Crystals that contain silver: effective electron mass, maximum zone-centre phonon frequency without LO shift and density

For this table I ran VASP with PBEsol on 15 crystals that contain silver and took their effective electron mass, maximum zone-centre phonon frequency without LO shift and density from the output.

| crystal | structure | electron mass (mₑ) | max. phonon at Γ, no LO shift (cm⁻¹) | density (g/cm³) |
|---|---|---|---|---|
| LuAgO2 | R-3m | 0.505 | 620 | 8.48 |
| LiTa2AgO6 | R3 | 0.854 | 903 | 8.33 |
| TaNbAg2O6 | R-3 | 0.443 | 883 | 8.14 |
| LiCo2AgO4 | C2/m | 0.898 | 557 | 6.59 |
| GaAgTeS | I2_12_12_1 | 0.079 | 312 | 5.61 |
| CdAgHCO3 | P-6m2 | 0.360 | 1717 | 5.59 |
| Tl2AgBiCl6 | Fm-3m | 0.372 | 294 | 5.33 |
| Cs2AlAgF6 | Fm-3m | 0.524 | 524 | 5.29 |
| CuAgBrCl | P3m1 | 0.140 | 235 | 5.10 |
| NaAgBr2 | P4/mmm | 0.219 | 179 | 5.03 |
| CuAg2PS4 | I-4 | 0.190 | 467 | 4.73 |
| Cs3AgO | P6_3/mmc | 0.594 | 315 | 4.50 |
| ScGaAg2S4 | I-42m | 0.877 | 343 | 4.32 |
| Cs2LaAgCl6 | Fm-3m | 0.782 | 288 | 3.81 |
| Rb2InAgCl6 | Fm-3m | 0.260 | 287 | 3.68 |

There is a loose tendency for crystals with a higher maximum zone-centre phonon frequency without LO shift to have a higher density too. Compare CuAg2PS4 with Tl2AgBiCl6. The maximum zone-centre phonon frequency without LO shift of CuAg2PS4 is 467 cm⁻¹, that of Tl2AgBiCl6 294 cm⁻¹, but the density of CuAg2PS4, 4.73 g/cm³, is lower than that of Tl2AgBiCl6, 5.33 g/cm³. I see this again for ScGaAg2S4 against CuAgBrCl. The values of 343 cm⁻¹ and 235 cm⁻¹ make ScGaAg2S4 the one with the higher maximum zone-centre phonon frequency without LO shift, whereas its density, at 4.32 g/cm³, is lower than the value for CuAgBrCl, 5.10 g/cm³. I averaged the maximum zone-centre phonon frequency without LO shift separately: 832 cm⁻¹ for the 6 crystals that contain oxygen, and 325 cm⁻¹ for the rest. Of all the crystals here, CdAgHCO3 has the highest maximum zone-centre phonon frequency without LO shift, 1717 cm⁻¹, and NaAgBr2 the lowest maximum zone-centre phonon frequency without LO shift, 179 cm⁻¹.